## Results for crystals of four elements: elastic constant C44, volume per atom and formation energy

For 13 crystals of four elements, the elastic constant C44, volume per atom and formation energy were calculated with SevenNet-0 using SevenNet 0.13.0. The results are collected in the following table.

```
crystal       structure  C44 (GPa)  volume per atom (Å³)  formation energy (eV/atom)
CoPtW8Si2          P422       65.8                14.900                     -0.1314
In4Sb2AsP           R3m       11.3                32.205                     -0.1381
Au2HgSiTe4        I-42m        4.9                32.011                     -0.1395
AlNiCuAg          F-43m       48.7                13.577                     -0.1579
Ga2In3Sb2As3        R3m       16.0                29.791                     -0.1907
GaIn2BiSe6           R3        7.0                26.927                     -0.3847
VMnAlCo           F-43m       18.1                12.162                     -0.3924
KGeI2Br          P4/mmm        6.8                38.727                     -0.9898
SrGe2PbO6        P4/mmm      115.5                11.661                     -1.7884
BaCaSn2O6         Fm-3m       76.1                14.096                     -2.1598
MgAlInO4            R3m       60.2                11.548                     -2.4337
MgScGaO4            R3m       64.8                11.592                     -2.7294
MgSc4ZnO8         F-43m       74.6                12.262                     -3.1304
```

The highest elastic constant C44 in the table belongs to SrGe2PbO6 (115.5 GPa), the lowest to Au2HgSiTe4 (4.9 GPa). In general, the elastic constant C44 is lower where the volume per atom is larger, with some exceptions. The tendency does not hold for CoPtW8Si2 and VMnAlCo: with 14.900 Å³ the volume per atom of CoPtW8Si2 is larger than the 12.162 Å³ of VMnAlCo, while the elastic constant C44 of CoPtW8Si2, 65.8 GPa, is higher than that of VMnAlCo, 18.1 GPa. Another exception is found for BaCaSn2O6 and MgAlInO4. Although BaCaSn2O6 has the larger volume per atom, at 14.096 Å³ against 11.548 Å³, its elastic constant C44 of 76.1 GPa is higher than the 60.2 GPa obtained for MgAlInO4.